**Crystals of space group Cm and their mean nearest-neighbour distance and density**

We report the mean nearest-neighbour distance and density of 12 crystals of space group Cm. The values were obtained from optB88-vdW calculations in CP2K.

| crystal | mean nearest-neighbour distance (Å) | density (g/cm³) |
|---|---|---|
| ScHfVW2Mo | 2.796 | 11.49 |
| ReMoTe4 | 2.737 | 8.04 |
| ReMoSe4 | 2.540 | 7.76 |
| HfPt2TeS5 | 2.470 | 7.13 |
| TaWS4 | 2.437 | 7.25 |
| Zn3CdSeS3 | 2.408 | 4.44 |
| ReMoS4 | 2.406 | 6.23 |
| Si4Ge4SnC | 2.257 | 4.31 |
| Zr3NbW2N6 | 2.217 | 9.75 |
| ZnIn4SnN6 | 2.118 | 6.46 |
| CdGeSn2O4 | 2.115 | 5.97 |
| Si2GeC3 | 1.749 | 3.40 |

A higher density generally goes with a larger mean nearest-neighbour distance, although not in every case. The tendency does not hold for Zr3NbW2N6 and HfPt2TeS5. Although Zr3NbW2N6 has a higher density, 9.75 g/cm³ compared with 7.13 g/cm³, its mean nearest-neighbour distance of 2.217 Å is smaller than the 2.470 Å of HfPt2TeS5.